**Calculated formation energy, density and mean nearest-neighbour distance of crystals that contain platinum**

I ran PBEsol calculations in VASP for 9 crystals that contain platinum, and the table below gives the formation energy, density and mean nearest-neighbour distance that came out of them. Unlike the other columns, the mean atomic mass was not calculated but simply taken from the formula.

\begin{tabular}{lrrrr}
\hline
crystal & formation energy (eV/atom) & density (g/cm³) & mean nearest-neighbour distance (Å) & mean atomic mass (u) \\
\hline
FePt3 (Cu3Au type) & -0.18 & 18.6 & 2.727 & 160.3 \\
VPt8 (I4/mmm) & -0.29 & 20.2 & 2.692 & 179.1 \\
CuPt (NiAs type) & -0.15 & 16.0 & 2.643 & 129.3 \\
Zn3Pt3Si2 (Pmmm) & -0.32 & 12.5 & 2.633 & 104.7 \\
PtSb (P6\_3/mmc) & -0.15 & 10.8 & 2.619 & 158.4 \\
Rb2Pt3S4 (Fmmm) & -0.74 & 6.6 & 2.603 & 98.3 \\
Al8CoNiPt2Ru4 (I4/mmm) & -0.78 & 9.0 & 2.555 & 70.5 \\
Fe5Ni3Pt2 (P2/m) & -0.09 & 11.8 & 2.484 & 84.5 \\
Hf2CoPt3Si4 (C222) & -0.81 & 12.4 & 2.425 & 111.3 \\
\hline
\end{tabular}

- No crystal in the table has a mean nearest-neighbour distance above that of FePt3, which is 2.727 Å, or below that of Hf2CoPt3Si4, which is 2.425 Å.
- The mean nearest-neighbour distance follows the mean atomic mass fairly well, in the sense that crystals whose mean atomic mass is higher mostly have a larger mean nearest-neighbour distance too.
- Hf2CoPt3Si4 and Rb2Pt3S4 go against the trend. With a mean atomic mass of 111.3 u, Hf2CoPt3Si4 lies above Rb2Pt3S4 at 98.3 u, while its mean nearest-neighbour distance is smaller, at 2.425 Å against 2.603 Å.